This exercise uses 10 crystals of four elements. Their volume per atom and density come from calculations with PBEsol in GPAW. Unlike the other values, the mean atomic mass follows directly from the formula.

```
crystal     structure  volume per atom (Å³)  density (g/cm³)  mean atomic mass (u)
SiGeSn2O8        Cmmm                10.356            6.229                 38.84
Cd2HgC3N6        C2/m                13.260            5.692                 45.46
TiAlWMo         F-43m                15.318            9.611                 88.66
LaIr3SiGe       P-6m2                17.006           13.284                136.05
Mg5Zn5AgAu         Pm                17.642            5.908                 62.77
YTaSiGe        Pmc2_1                17.953            8.569                 92.64
Li2AlAuAs2        R3m                18.196            5.896                 64.61
BaZnPF         P4/nmm                19.806            5.296                 63.17
Ba2AuSbS4        Pmmm                27.976            5.354                 90.20
KCdI2Br        P4/mmm                37.349            4.315                 97.04
```

Crystals with a larger volume per atom mostly have a lower density. The trend fails for YTaSiGe and Cd2HgC3N6. Their volume per atom values are 17.953 Å³ and 13.260 Å³. Their density values are 8.569 g/cm³ and 5.692 g/cm³. The density of YTaSiGe is higher, although its volume per atom is larger. The larger volume per atom of YTaSiGe would lower its density. But its mean atomic mass is 92.64 u, compared with 45.46 u for Cd2HgC3N6. As density is mean atomic mass over volume per atom, the heavier atoms make YTaSiGe the denser of the two. The tendency fails for LaIr3SiGe and SiGeSn2O8 too. For LaIr3SiGe, the volume per atom is 17.006 Å³. For SiGeSn2O8, it is 10.356 Å³. So LaIr3SiGe has the larger volume per atom. But the density of LaIr3SiGe is 13.284 g/cm³, and that of SiGeSn2O8 is 6.229 g/cm³. The density of LaIr3SiGe is therefore higher. LaIr3SiGe takes up more volume per atom than SiGeSn2O8, yet it is denser. The reason is the mean atomic mass, which is 136.05 u for LaIr3SiGe and 38.84 u for SiGeSn2O8. Since density is this mass divided by the volume per atom, the heavier atoms decide the result. KCdI2Br has the largest volume per atom in the table, 37.349 Å³. The smallest volume per atom belongs to SiGeSn2O8, with 10.356 Å³.